# Calculated values of degree of spin polarisation near the Fermi level and density of states near the Fermi level for crystals that contain nickel

For 9 crystals that contain nickel, the degree of spin polarisation near the Fermi level and density of states near the Fermi level were calculated with LDA using Quantum ESPRESSO 7.5. The results are tabulated below. Before these calculations, the structures were relaxed with PBEsol.

| crystal | degree of spin polarisation (%) | DOS within 0.2 eV of the Fermi level (states/eV per atom) |
|---|---|---|
| FeNi (CsCl type) | 79.41 | 1.6 |
| MnFeCoNi (Pmmm) | 37.47 | 1.5 |
| VNiSi (half-Heusler) | 69.96 | 1.4 |
| Mn3Fe3Ni2 (P4mm) | 9.75 | 1.3 |
| Fe3NiPtIr (P4mm) | 42.44 | 1.2 |
| InCoNi (P3m1) | 46.64 | 1.1 |
| BaCoNiAs2 (I-4m2) | 10.95 | 1.0 |
| MnFeNi6 (P4/mmm) | 26.98 | 0.8 |
| Mn2NiAuSb2 (R3m) | 7.03 | 0.3 |

Across the table, the degree of spin polarisation near the Fermi level ranged from 7.03 % for Mn2NiAuSb2 to 79.41 % for FeNi. Where the density of states near the Fermi level was higher, the degree of spin polarisation near the Fermi level was usually higher too. An exception appeared between MnFeCoNi and InCoNi. The density of states near the Fermi level was 1.5 states/eV per atom for MnFeCoNi and 1.1 states/eV per atom for InCoNi, but the degree of spin polarisation near the Fermi level was 37.47 % and 46.64 %, so the degree of spin polarisation near the Fermi level of MnFeCoNi was lower. For the 4 entries that contain manganese, the mean degree of spin polarisation near the Fermi level came to 20.31 %. For the others it came to 49.88 %.